### Crystals that contain antimony: density and volume per atom

For 20 crystals that contain antimony, the density and volume per atom given below were calculated with r2SCAN+rVV10 using VASP 6.6.1. Mean atomic masses derive from the formulas, not from the calculations.

```
crystal            density (g/cm³)  volume per atom (Å³)  mean atomic mass (u)
NiSb2O6 (P-31m)               6.53                11.250                  44.2
PbSb2O6 (P-31m)               6.95                14.515                  60.7
CoSbS3 (C2/m)                 4.61                19.927                  55.4
TaGe2Sb (R3m)                 9.03                20.604                 112.0
GeSb2S4 (I-4m2)               4.64                22.699                  63.5
GeSb2S4 (R3m)                 4.53                23.255                  63.5
InGe2SbSe5 (P3m1)             5.81                24.657                  86.3
GaSb2P3 (P-6m2)               4.56                24.670                  67.7
GeSb2Se4 (R3m)                5.77                25.974                  90.3
Al3Sb2As (P3m1)               4.08                27.059                  66.6
InSb2 (P6/mmm)                7.21                27.520                 119.4
Sb2Se3 (P-3m1)                5.76                27.691                  96.1
GaBSb2 (P-6m2)                4.80                28.019                  81.0
GaInSbAs (Pmm2)               5.58                28.383                  95.3
Sb2TeSe2 (R3m)                6.06                29.011                 105.8
AlSb (wurtzite)               4.21                29.325                  74.4
GaIn3Sb3P (Pmm2)              5.48                30.687                 101.3
GeSb2Te4 (I-4m2)              6.26                31.315                 118.1
GaInSb2 (P-4m2)               5.63                31.567                 107.0
AlIn3Sb4 (P3m1)               5.35                33.326                 107.3
```

A larger volume per atom tends to go with a higher mean atomic mass. Although the volume per atom of AlSb is larger than that of TaGe2Sb (29.325 Å³ against 20.604 Å³), its mean atomic mass is lower (74.4 u against 112.0 u).

The comparison of GaIn3Sb3P with InSb2 also runs counter to the tendency. The volume per atom of GaIn3Sb3P is larger (30.687 Å³ against 27.520 Å³), while its mean atomic mass (101.3 u) is lower than that of InSb2 (119.4 u). The volume per atom of Sb2TeSe2 (29.011 Å³) is close to that of AlSb (29.325 Å³), while the mean atomic mass is 105.8 u and 74.4 u respectively. Among these crystals the volume per atom is largest for AlIn3Sb4 (33.326 Å³) and smallest for NiSb2O6 (11.250 Å³).